Results for crystals of space group R-3m that contain nitrogen: longitudinal speed of sound, Poisson's ratio and formation energy

This entry gives the calculated longitudinal speed of sound, Poisson's ratio and formation energy for 8 crystals of space group R-3m that contain nitrogen, obtained with MACE-MPA-0 in MACE. The formula gives the mean atomic mass directly. It is not an outcome of the calculations.

| crystal | longitudinal speed of sound (km/s) | Poisson's ratio | mean atomic mass (u) | formation energy (eV/atom) |
|---|---|---|---|---|
| Ti3AlN4 | 9.3 | 0.24 | 28.3 | −1.60 |
| Sc4GaN5 | 8.9 | 0.23 | 32.0 | −1.58 |
| Sc6InN7 | 8.7 | 0.20 | 34.5 | −1.63 |
| ScGaN2 | 7.5 | 0.29 | 35.7 | −0.99 |
| MgGa2N2 | 5.2 | 0.27 | 38.4 | −0.45 |
| ScInN2 | 6.7 | 0.25 | 46.9 | −0.82 |
| Y4InN5 | 6.8 | 0.24 | 54.0 | −1.34 |
| Hf5SnN8 | 5.2 | 0.32 | 80.2 | −1.32 |

In most pairs of crystals, the one with the higher longitudinal speed of sound has the lower mean atomic mass. Against the trend, the mean atomic mass of Y4InN5 is higher than that of MgGa2N2, 54.0 u against 38.4 u, although its longitudinal speed of sound is higher, 6.8 km/s against 5.2 km/s.